Here we collect the density and lattice parameter a of 12 crystals of space group P-43m that contain nitrogen. Every value was calculated with LAK, using VASP.

```
crystal	density (g/cm³)	a (Å)
In4Sb3N	5.61	6.29
In4As3N	5.59	5.92
Ga4Sb3N	5.47	5.85
In4P3N	4.95	5.75
GaIn3N4	6.50	4.93
Sc3AlN4	3.29	4.79
Al3SbN4	4.30	4.64
Al3AsN4	3.72	4.56
ScAl3N4	3.27	4.52
TiAl3N4	3.47	4.46
GaAl3N4	3.97	4.42
Al3BN4	3.30	4.21
```

No crystal here goes above the lattice parameter a of In4Sb3N, which is 6.29 Å, or below that of Al3BN4, which is 4.21 Å. On the whole, crystals with a higher density also have a larger lattice parameter a, though not every pair follows this. Not all crystals follow this pattern. The density is higher for GaAl3N4 (3.97 g/cm³) than for Sc3AlN4 (3.29 g/cm³), whereas the lattice parameter a of GaAl3N4 (4.42 Å) is smaller than that of Sc3AlN4 (4.79 Å). The series In4P3N 5.75 Å, In4As3N 5.92 Å, In4Sb3N 6.29 Å changes only one element, each time to the next one down the group, and the lattice parameter a goes up every time.